We have now completed r2SCAN calculations in VASP 6.6.1 for 13 films that contain gold, and the table below gives the resulting electron affinity, surface energy and ionisation energy for each of them.

```
crystal         crystal structure    film  electron affinity (eV)  surface energy (J/m²)  ionisation energy (eV)
Au2O3(010)                   Fdd2   6.4 Å                     6.4                   1.41                     6.7
YAuSn(110)           half-Heusler   4.7 Å                     3.5                   1.21                     3.9
AuO(001)                     C2/c   5.1 Å                     6.0                   1.12                     6.3
Ca2AuN(110)                  Cmcm   3.4 Å                     1.9                   0.88                     2.6
YAuO2(10-10)             P6_3/mmc   6.1 Å                     2.5                   0.79                     5.8
Ca2AuBi(110)              Heusler   5.3 Å                     3.0                   0.56                     3.3
Au4IN(100)                  I-4m2   3.6 Å                     4.3                   0.48                     4.5
InAuSb2(11-20)               P3m1   6.4 Å                     4.7                   0.25                     4.8
KAuS(100)                    Cmcm  12.5 Å                     2.2                   0.23                     4.6
CsAuO(100)                   Cmcm   5.8 Å                     0.9                   0.22                     2.7
AuTeI(001)                 P2_1/c  14.3 Å                     5.0                   0.19                     6.1
CsAuBr3(100)               I4/mmm   7.6 Å                     5.0                   0.13                     6.7
RbAuI3(100)                  C2/m  11.7 Å                     4.5                   0.13                     5.4
```

The largest electron affinity in the table belongs to Au2O3(010) (6.4 eV), and the smallest to CsAuO(100) (0.9 eV). On the whole, crystals with a higher ionisation energy also tend to have a larger electron affinity, although the trend is not without exceptions. The comparison between YAuO2(10-10) and Au4IN(100) runs the other way. Although the ionisation energy of YAuO2(10-10) is higher, at 5.8 eV against 4.5 eV, its electron affinity is smaller, at 2.5 eV against 4.3 eV.